This exercise uses calculated data for 17 crystals of three elements. The table gives formation energy, elastic constant C11 and elastic constant C44, obtained with PBEsol in VASP 6.6.1. The calculations do not produce the mean atomic mass. That value is fixed by the composition of each crystal.

\begin{tabular}{lrrrrr}
\hline
crystal & structure & mean atomic mass (u) & formation energy (eV/atom) & C11 (GPa) & C44 (GPa) \\
\hline
TlTcO4 & I4\_1/a & 60.9 & -1.4305 & 33.7 & 11 \\
Na3AsSe4 & P-42\_1c & 57.5 & -0.6759 & 39.7 & 7 \\
CdSnSb2 & P3m1 & 118.7 & 0.0616 & 58.7 & 10 \\
Li2MgPb & P6\_3/mmc & 61.3 & -0.2516 & 77.5 & 14 \\
LiIn2Pd & Heusler & 85.8 & -0.4864 & 99.1 & 58 \\
LuBSe3 & R-3c & 84.5 & -0.8019 & 111.5 & 28 \\
Li3PO4 & I-42m & 14.5 & -2.4713 & 122.0 & 63 \\
Be4Te3Se & P-4m2 & 62.2 & -0.4356 & 128.5 & 53 \\
CuSbS2 & P3m1 & 62.4 & -0.2441 & 132.1 & 26 \\
LaAl3Ag2 & P6/mmm & 72.6 & -0.4121 & 155.1 & 59 \\
HfSiS4 & I4\_1/amd & 55.8 & -1.0564 & 161.5 & 50 \\
CaZn2O3 & I-4m2 & 36.5 & -1.9053 & 186.0 & 26 \\
Ni2SeS & R-3m & 57.1 & -0.2658 & 208.3 & 79 \\
TiRuTe & half-Heusler & 92.2 & -0.5968 & 241.3 & 58 \\
TaCu2Ir & P4/mmm & 125.1 & -0.0396 & 305.2 & 81 \\
ScGaN2 & P4/mmm & 35.7 & -1.0447 & 428.8 & 154 \\
TaW2C3 & P-6m2 & 97.4 & -0.2432 & 658.3 & 235 \\
\hline
\end{tabular}

For TaW2C3 the elastic constant C44 is 235 GPa, the highest value in the table. For Na3AsSe4 it is 7 GPa, the lowest value. Compare any two crystals in the table. In most cases, the one with the higher elastic constant C44 also has the higher elastic constant C11. An example against the trend is LiIn2Pd compared with CaZn2O3. With 58 GPa against 26 GPa, LiIn2Pd has the higher elastic constant C44. Its elastic constant C11, however, is lower: 99.1 GPa against 186.0 GPa.